The table below lists the band gap, mean nearest-neighbour distance and surface energy of 9 films that contain cadmium, all calculated with WC in SIESTA 5.4.2.

| crystal | crystal structure | film | band gap (eV) | mean nearest-neighbour distance (Å) | surface energy (J/m²) |
|---|---|---|---|---|---|
| CdZnS2(11-20) | P3m1 | 5.9 Å | 2.541 | 2.348 | 0.5 |
| CdCN2(110) | I-42d | 10.3 Å | 2.441 | 1.474 | 0.3 |
| CdSe(10-10) | wurtzite | 3.7 Å | 1.962 | 2.590 | 0.3 |
| ZnCdTeSe(11-20) | R3m | 6.6 Å | 1.709 | 2.526 | 0.4 |
| CdS(10-10) | P6_3mc | 10.9 Å | 1.266 | 2.475 | 0.5 |
| CdSb(001) | Pbca | 4.3 Å | 1.139 | 2.753 | 0.4 |
| CdSn2Te3(10-10) | P-3m1 | 11.6 Å | 0.293 | 2.961 | 0.5 |
| Cd2Ag3BiO6(010) | C2/m | 15.2 Å | 0.000 | 2.104 | 0.6 |
| Cd4PbS5(010) | C2/m | 5.8 Å | 0.000 | 2.654 | 0.9 |

In most of the table, the band gap falls as the surface energy rises, so that a higher surface energy tends to come with a smaller band gap. CdZnS2(11-20) and ZnCdTeSe(11-20) go against the tendency. Although the surface energy of CdZnS2(11-20) is higher (0.5 J/m² versus 0.4 J/m²), its band gap is larger than that of ZnCdTeSe(11-20) (2.541 eV versus 1.709 eV).